This table gives the density, bulk modulus and transverse speed of sound of 12 crystals that contain gallium. The values are results of calculations with GFN1-xTB in tblite. One column differs in kind. The mean atomic mass follows from the formula and is not a calculated result.

| crystal | structure | density (g/cm³) | mean atomic mass (u) | bulk modulus (GPa) | transverse speed of sound (km/s) |
|---|---|---|---|---|---|
| Al5GaAsP5 | Pmm2 | 2.79 | 36.2 | 69 | 3.6 |
| AlGa2In2P5 | R3m | 3.89 | 55.1 | 70 | 2.9 |
| AlGaIn2P4 | P3m1 | 3.89 | 56.3 | 70 | 2.8 |
| Al4Ga3InAs2P6 | Cm | 3.56 | 48.0 | 69 | 3.0 |
| Ga3In2P5 | R3m | 4.16 | 59.4 | 71 | 2.9 |
| Ga6In2SbAsP6 | P1 | 4.49 | 64.4 | 69 | 2.7 |
| GaIn2P3 | P3m1 | 4.36 | 65.4 | 70 | 2.6 |
| Al2Ga6As7P | Cm | 4.60 | 64.2 | 56 | 2.5 |
| Ga2InAs3 | P3m1 | 5.40 | 79.8 | 59 | 2.1 |
| ScGa5N6 | R3 | 5.39 | 39.8 | 102 | 2.8 |
| Al3Ga3As4P2 | Cm | 4.02 | 54.3 | 64 | 2.8 |
| ScAlGa6In4N12 | Cm | 5.60 | 46.6 | 91 | 2.6 |

- Among these crystals, the transverse speed of sound of Al5GaAsP5 is highest, namely 3.6 km/s. That of Ga2InAs3 is lowest, namely 2.1 km/s.
- Crystals with a higher transverse speed of sound tend to have a lower density. The rule is not strict.
- ScGa5N6 is an exception. Its transverse speed of sound is higher than that of GaIn2P3 (2.8 km/s against 2.6 km/s). Yet its density, 5.39 g/cm³, is higher than that of GaIn2P3, 4.36 g/cm³.
- Ga3In2P5 and AlGaIn2P4 also run against the tendency. With 2.9 km/s, the transverse speed of sound of Ga3In2P5 is higher than the 2.8 km/s of AlGaIn2P4. The density of Ga3In2P5, at 4.16 g/cm³, is higher than that of AlGaIn2P4, at 3.89 g/cm³.
- Of the crystals listed, 9 contain phosphorus. Their mean transverse speed of sound is 2.9 km/s. The mean for the remainder is 2.5 km/s.